Minimum direct gaps of crystals that contain phosphorus

This table holds minimum direct gaps for 8 crystals that contain phosphorus. The values come from SCAN calculations run in VASP 6.6.1. Structural relaxation was done beforehand, with PBE. Mean atomic masses are listed for reference. They follow from the formula alone.

```
crystal           minimum direct gap (eV)  mean atomic mass (u)
BP (zinc blende)                    3.781                 20.89
AlBP2 (R3m)                         1.564                 24.93
Al2GaBP4 (Cm)                       1.063                 32.30
Al4GaP5 (R3m)                       2.433                 33.25
Li6BiP (P-6m2)                      1.551                 35.20
Na5Sb5P6H2 (Cm)                     0.859                 50.65
Ga4SbAsP2 (Pmm2)                    0.455                 67.19
AlInSbP (Pmm2)                      0.353                 73.63
```

In most pairs, the crystal with the larger minimum direct gap has the lower mean atomic mass. The tendency does not hold for Al4GaP5 and AlBP2. The minimum direct gap of Al4GaP5 is larger, at 2.433 eV against 1.564 eV, but its mean atomic mass is higher: 33.25 u against 24.93 u. Of the crystals in the table, 3 contain antimony. Their mean minimum direct gap is 0.556 eV, and that of the others is 2.078 eV.

Calculations of this kind do not show whether all of these crystals can be made, and some of them exist only on paper.